# Density, minimum direct gap and volume per atom of crystals of space group R3m

We calculate the density, minimum direct gap and volume per atom of 17 crystals of space group R3m with vdW-DF-cx, running SIESTA, and collect the results in this table. We derive the mean atomic mass from the chemical formula, not from the calculations.

```
crystal     density (g/cm³)  minimum direct gap (eV)  volume per atom (Å³)  mean atomic mass (u)
WTe2                  9.531                     1.15                  25.5                 146.3
HfSiC2                7.230                     1.24                  13.2                  57.6
MoTeS                 6.672                     1.31                  21.2                  85.2
Sb2Te2Se              6.202                     0.20                  30.9                 115.5
PbIBr                 5.974                     2.42                  38.4                 138.0
BiSbS3                5.693                     0.25                  24.9                  85.4
ZnPbS2                5.308                     1.55                  26.3                  84.2
Zn2SeS                4.767                     1.59                  21.1                  60.4
ZrSiC2                4.432                     0.99                  13.4                  35.8
ZnSnSeS               4.393                     1.06                  27.9                  73.8
ZnBe3Te2S2            4.330                     2.00                  19.7                  51.5
CaZnTeSe              4.114                     1.80                  31.5                  78.0
KBrO3                 3.372                     3.00                  16.4                  33.4
LiAgCl2               3.228                     2.54                  23.9                  46.4
SiC                   3.147                     3.21                  10.6                  20.0
NaScH2F2              2.514                     3.36                  11.9                  18.0
BN                    2.408                     4.58                   8.6                  12.4
```

The volume per atom ranges from 8.6 Å³ for BN to 38.4 Å³ for PbIBr. The data show a tendency for the volume per atom to follow the mean atomic mass, so crystals with a higher mean atomic mass mostly show a larger volume per atom. WTe2 and CaZnTeSe run against this tendency: WTe2 has the higher mean atomic mass (146.3 u against 78.0 u), yet its volume per atom is smaller (25.5 Å³ against 31.5 Å³). For the 3 crystals that contain silicon, the volume per atom averages 12.4 Å³, compared with 23.4 Å³ for the rest.